For 8 films with (100) faces, the mean nearest-neighbour distance and electron affinity were calculated with PBE. The calculations were done in Quantum ESPRESSO. The table shows the results.

```
crystal,crystal structure,film,mean nearest-neighbour distance (Å),electron affinity (eV)
RbCuTe(100),P4/nmm,11.8 Å,2.88,2.257
MgGeN2(100),Pna2_1,13.9 Å,1.89,3.512
SrCo2SeC(100),I4mm,7.2 Å,2.14,3.653
Zn5TeSe2S2(100),I-4m2,6.1 Å,2.40,3.739
Sr2RuMoO6(100),I4/m,11.2 Å,2.04,3.826
Si5Ge2C(100),I-4,10.5 Å,2.13,4.389
Ga3In2As3N2(100),Imm2,7.8 Å,2.27,4.567
Hg5Te3Se2(100),C2,15.4 Å,2.67,4.991
```

The mean nearest-neighbour distance ranges from 1.89 Å for MgGeN2(100) to 2.88 Å for RbCuTe(100). Knowing the mean nearest-neighbour distance of a crystal in this table does not help much to guess its electron affinity.